### Calculated lattice parameter a and band gap, crystals with the rock-salt structure

For 7 crystals with the rock-salt structure, the lattice parameter a and band gap were calculated with TPSS using VASP. The results are tabulated below. Mean atomic mass was not a result of the runs. It was worked out from each formula.

\begin{tabular}{lrrr}
\hline
crystal & mean atomic mass (u) & a (Å) & band gap (eV) \\
\hline
MgO & 20 & 4.2296 & 4.7 \\
CaO & 28 & 4.8201 & 3.8 \\
SrO & 52 & 5.1816 & 3.4 \\
BaO & 77 & 5.5439 & 2.1 \\
YbSe & 126 & 5.8905 & 2.0 \\
ZrSe & 85 & 5.4769 & 0.0 \\
ScS & 39 & 5.2112 & 0.0 \\
\hline
\end{tabular}

The series MgO 4.7 eV, CaO 3.8 eV, SrO 3.4 eV, BaO 2.1 eV showed the band gap falling at each step down the group. Crystals with a larger lattice parameter a mostly had a smaller band gap. Against this tendency, the band gap of BaO (2.1 eV) was larger than that of ScS (0.0 eV), even though BaO had the larger lattice parameter a (5.5439 Å against 5.2112 Å). Similar lattice parameter a did not mean similar band gap here. For SrO and ScS the lattice parameter a was 5.1816 Å and 5.2112 Å, while the band gap was 3.4 eV and 0.0 eV. The 4 crystals that contain oxygen had a mean band gap of 3.5 eV. The others had a mean of 0.7 eV.